## Transverse speed of sound and Young's modulus in crystals of three elements

The table below lists the transverse speed of sound and Young's modulus of 16 crystals of three elements. I calculated all values with PBE in Quantum ESPRESSO.

| crystal | structure | transverse speed of sound (km/s) | Young's modulus (GPa) |
|---|---|---|---|
| Cs2SiF6 | Fm-3m | 1.3 | 16.05 |
| Rb8SeS3 | Pm-3m | 1.6 | 18.83 |
| Rb2SiF6 | Fm-3m | 1.5 | 20.17 |
| SrPbCl4 | R-3m | 1.7 | 32.81 |
| Mg3Se2S | Imm2 | 2.5 | 46.30 |
| CsCaF3 | cubic perovskite | 2.6 | 67.03 |
| Pb4SeS3 | Pm-3m | 2.0 | 72.58 |
| YGaN2 | P3m1 | 2.7 | 101.82 |
| AlGa2P3 | P3m1 | 3.8 | 122.94 |
| YTiO3 | cubic perovskite | 3.3 | 158.20 |
| CaTaO3 | cubic perovskite | 2.9 | 158.56 |
| Ti2BrN | P-6m2 | 3.9 | 211.68 |
| YGa3N4 | Pm-3m | 3.9 | 247.08 |
| TiSnO4 | Cmmm | 4.2 | 251.06 |
| Ta2VOs | Heusler | 2.5 | 259.93 |
| Al5GaN6 | P31m | 5.7 | 293.87 |

Of all the crystals in the table, Al5GaN6 has the highest Young's modulus, 293.87 GPa. The lowest Young's modulus, 16.05 GPa, belongs to Cs2SiF6. The transverse speed of sound and the Young's modulus largely move in step: the higher the one, the higher the other, as a rule. The rule does not hold for AlGa2P3 compared with Ta2VOs. Its transverse speed of sound is higher (3.8 km/s versus 2.5 km/s), but its Young's modulus is lower (122.94 GPa versus 259.93 GPa).